Calculated electron affinity and ionisation energy for films that contain scandium

Calculated quantities: electron affinity and ionisation energy. Set: 11 films that contain scandium. Method: PBEsol. Program: GPAW.

```
crystal          crystal structure                    film  electron affinity (eV)  ionisation energy (eV)
Y2Sc3N5(010)                  Immm                   7.0 Å                    3.21                   3.316
MgScGa(110)           half-Heusler                   9.0 Å                    3.83                   3.930
Y2ScAlO6(11-20)                R-3                   8.2 Å                    2.39                   6.094
ScTaO4(001)                   P2_1                  15.4 Å                    1.25                   4.497
NaScO2(11-20)                 R-3m                   4.7 Å                    1.76                   4.296
Sc2GeTe4(100)                I-4m2                   8.7 Å                    4.21                   4.682
Sc2TiSiO7(010)                  Cm                   8.7 Å                    2.53                   6.399
ScInO3(11-20)                  R3m                   3.4 Å                    3.58                   5.742
LaY2ScO6(010)                    –  8 Å, Sc at the surface                    2.06                   4.907
Sc2BiBrO4(101)                   –   7 Å, O at the surface                    2.68                   5.485
ScInN2(11-20)                 R-3m                   8.1 Å                    3.96                   3.995
```

No clear relation between ionisation energy and electron affinity is seen in this table. The largest value of ionisation energy is found for Sc2TiSiO7(010), the smallest for Y2Sc3N5(010). The two values are 6.399 eV and 3.316 eV. The 7 crystals that contain oxygen have a mean ionisation energy of 5.346 eV. The others have a mean of 3.981 eV.